Crystals of space group Imma: formation energy, volume per atom and lattice parameter b

Using VASP and PBE+D3(BJ), I worked out the formation energy, volume per atom and lattice parameter b of 9 crystals of space group Imma. The results are gathered in the table. Unlike the other values, the mean atomic mass comes straight from the chemical formula.

| crystal | formation energy (eV/atom) | volume per atom (Å³) | mean atomic mass (u) | b (Å) |
|---|---|---|---|---|
| LaYI2O2 | -2.98 | 24.600 | 85.6 | 5.7059 |
| MgSnO2 | -1.83 | 16.353 | 43.8 | 5.5777 |
| Bi2BrClO2 | -1.35 | 19.875 | 94.2 | 5.5473 |
| BiSbBr2O2 | -1.27 | 20.419 | 87.1 | 5.4787 |
| ZnSnO2 | -1.18 | 16.807 | 54.0 | 5.5849 |
| CdSnO2 | -1.05 | 17.047 | 65.8 | 5.8515 |
| CuSnO2 | -0.81 | 16.636 | 53.6 | 5.4728 |
| SbI4 | -0.49 | 38.414 | 125.9 | 8.5354 |
| SnS2 | -0.35 | 23.217 | 60.9 | 8.5151 |

The largest volume per atom in the table belongs to SbI4, at 38.414 Å³, and the smallest to MgSnO2, at 16.353 Å³. Crystals with a higher mean atomic mass mostly turn out to have a larger volume per atom as well. Bi2BrClO2 and LaYI2O2 break the pattern. With 94.2 u, Bi2BrClO2 has the higher mean atomic mass (against 85.6 u for LaYI2O2), while its volume per atom of 19.875 Å³ is smaller than the 24.600 Å³ of LaYI2O2.